Table of minimum optical phonon frequency and longitudinal speed of sound for crystals of space group P3m1

Using UPET with PET-OMat-S, I obtained minimum optical phonon frequency and longitudinal speed of sound for 9 crystals of space group P3m1. These are listed in the table.

| crystal | min. optical phonon at Γ (cm⁻¹) | longitudinal speed of sound (km/s) |
|---|---|---|
| Hf2NbMoN4 | 79.71 | 6.430 |
| ZrAl2W3C2 | 58.36 | 5.391 |
| Si4GeSn2C5 | 57.05 | 7.126 |
| Zn3Cd2CuO6 | 34.64 | 5.014 |
| HfNbAlN3 | 133.91 | 6.874 |
| MnZn3Cd2O6 | 36.49 | 5.150 |
| Si5Ge5Pb2 | 25.76 | 4.401 |
| MoSiN2 | 166.72 | 8.200 |
| AlInSbN | 57.87 | 4.156 |

Crystals with a higher longitudinal speed of sound mostly have a higher minimum optical phonon frequency as well. This does not hold for Si4GeSn2C5 and Hf2NbMoN4. Although Si4GeSn2C5 has the higher longitudinal speed of sound (7.126 km/s against 6.430 km/s), its minimum optical phonon frequency of 57.05 cm⁻¹ is lower than that of Hf2NbMoN4, 79.71 cm⁻¹. I separated the 4 crystals that contain nitrogen from the rest. Their mean minimum optical phonon frequency is 109.55 cm⁻¹, that of the rest 42.46 cm⁻¹. I find the highest minimum optical phonon frequency for MoSiN2 (166.72 cm⁻¹) and the lowest for Si5Ge5Pb2 (25.76 cm⁻¹).